Crystals of space group I-4 that contain tellurium compared by lattice parameter c, band gap and mean nearest-neighbour distance

This memo covers 10 crystals of space group I-4 that contain tellurium. Their lattice parameter c, band gap and mean nearest-neighbour distance come from LDA calculations run in GPAW and are given in the table that follows. Unlike the other columns, the mean atomic mass needs no calculation, since the formula alone determines it.

```
crystal       c (Å)  band gap (eV)  mean atomic mass (u)  mean nearest-neighbour distance (Å)
Li2AlGaTe4   11.664           1.63                 77.62                                2.622
ZnAl2Te4     11.657           1.46                 89.96                                2.608
Al2CdTe4     11.691           1.61                 96.68                                2.634
ZnGa2Te4     11.646           0.84                102.18                                2.604
GaFeAg2Te4   11.797           0.00                106.46                                2.541
MgZnCdHgTe4  12.587           0.79                114.14                                2.659
ZnIn2Te4     12.113           0.86                115.06                                2.656
In2CdTe4     12.242           0.75                121.78                                2.772
AgAuHgSiTe4  12.156           0.00                130.49                                2.607
In2HgTe4     12.225           0.47                134.38                                2.776
```

In most rows, a larger lattice parameter c is paired with a higher mean atomic mass. Treat this as a tendency, not a rule. A counterexample: MgZnCdHgTe4 (lattice parameter c 12.587 Å, mean atomic mass 114.14 u) and AgAuHgSiTe4 (lattice parameter c 12.156 Å, mean atomic mass 130.49 u). The lattice parameter c of MgZnCdHgTe4 is larger, yet its mean atomic mass is lower.

Li2AlGaTe4 and ZnGa2Te4 are a further exception. The lattice parameter c is larger for Li2AlGaTe4 (11.664 Å) than for ZnGa2Te4 (11.646 Å), but the mean atomic mass does not follow, since 77.62 u for Li2AlGaTe4 is lower than 102.18 u for ZnGa2Te4. Take ZnAl2Te4 11.657 Å, ZnGa2Te4 11.646 Å, ZnIn2Te4 12.113 Å. One element steps down its group each time, but the lattice parameter c shows no steady trend. Although the lattice parameter c of Li2AlGaTe4 (11.664 Å) almost matches that of ZnGa2Te4 (11.646 Å), the mean atomic mass does not: 77.62 u against 102.18 u. Of the crystals listed, MgZnCdHgTe4 has the largest lattice parameter c (12.587 Å) and ZnGa2Te4 has the smallest lattice parameter c (11.646 Å).